Calculated density, mean nearest-neighbour distance and density of states at the Fermi level of crystals of two elements

This table collects calculated density, mean nearest-neighbour distance and density of states at the Fermi level for 10 crystals of two elements, obtained with WC in GPAW 26.7.0. The column for mean atomic mass is derived from the formula alone.

| crystal | structure | density (g/cm³) | mean atomic mass (u) | mean nearest-neighbour distance (Å) | DOS at the Fermi level (states/eV per atom) |
|---|---|---|---|---|---|
| AuSn | P6_3/mmc | 9.7 | 158 | 2.7368 | 0.424 |
| GeSn | wurtzite | 5.6 | 96 | 2.6408 | 0.028 |
| GeSn | zinc blende | 5.6 | 96 | 2.6472 | 0.040 |
| GaSn | wurtzite | 5.6 | 94 | 2.6094 | 0.409 |
| TiNb | Pmmn | 6.8 | 70 | 2.7067 | 1.010 |
| TiNb | CsCl type | 7.0 | 70 | 2.7937 | 1.947 |
| TiNb | Cmmm | 6.9 | 70 | 2.8009 | 1.673 |
| CaGa5 | F-43m | 5.4 | 65 | 2.9074 | 0.593 |
| AlP | NiAs type | 3.0 | 29 | 2.5188 | 0.172 |
| AlP | rock salt | 3.0 | 29 | 2.5224 | 0.345 |

As a tendency, the mean nearest-neighbour distance grows with the density of states at the Fermi level across these crystals. Against this tendency, GaSn combines a higher density of states at the Fermi level than GeSn (zinc blende) (0.409 states/eV per atom against 0.040 states/eV per atom) with a mean nearest-neighbour distance that is smaller (2.6094 Å against 2.6472 Å). For the 3 crystals that contain niobium, the mean density of states at the Fermi level comes to 1.543 states/eV per atom. The remaining crystals average 0.287 states/eV per atom. The highest density of states at the Fermi level in the table belongs to TiNb (CsCl type) (1.947 states/eV per atom), the lowest to GeSn (wurtzite) (0.028 states/eV per atom).